We calculated the density and mean nearest-neighbour distance of 17 crystals that contain molybdenum with r2SCAN, using VASP 6.6.1, and collected the results in the table below. The mean atomic mass comes straight from the formula, not from the calculations.

```
crystal            density (g/cm³)  mean atomic mass (u)  mean nearest-neighbour distance (Å)
WMo5N6 (C2/m)                 10.3                    62                               2.1668
TiMoSi4 (Amm2)                 5.0                    43                               2.4838
TiMoCN (R3m)                   7.0                    42                               2.1238
TiMo2 (CdI2 type)              8.4                    80                               2.6944
WMo2Sn6 (C222)                10.3                   121                               2.8991
Hf3MoN2 (Imm2)                12.4                   110                               2.1378
Nb3Al2Mo3 (Pmm2)               7.9                    78                               2.5869
Zr8Mo4CN3 (P-3m1)              7.5                    73                               2.4492
Cu5Mo (R-3c)                   9.3                    69                               2.5530
HfTiMo2C4 (C2/m)               9.0                    58                               2.1555
TaMo (Cmmm)                   13.7                   138                               2.7473
Ta2Co9Mo (R3m)                11.9                    82                               2.4575
ReMoTe2S2 (Imm2)               7.5                   100                               2.4933
MoSi2 (fluorite)               5.1                    51                               2.5245
Co2MoB4 (Immm)                 7.5                    37                               1.9270
W2MoSn6 (C222)                11.1                   131                               2.9007
Nb7MoN8 (Pmm2)                 8.4                    54                               2.1950
```

Of all entries, TaMo has the highest density (13.7 g/cm³) and TiMoSi4 the lowest density (5.0 g/cm³). Ordering the crystals by rising density puts them roughly in order of rising mean atomic mass too. The tendency does not hold for WMo5N6 and ReMoTe2S2. With 10.3 g/cm³, WMo5N6 has a higher density than ReMoTe2S2 (7.5 g/cm³), while its mean atomic mass, 62 u, is lower than that of ReMoTe2S2 (100 u). Why is ReMoTe2S2 less dense than WMo5N6 when its atoms are heavier? Each atom in ReMoTe2S2 occupies 22.177 Å³, against 10.022 Å³ in WMo5N6, and that outweighs the extra mass.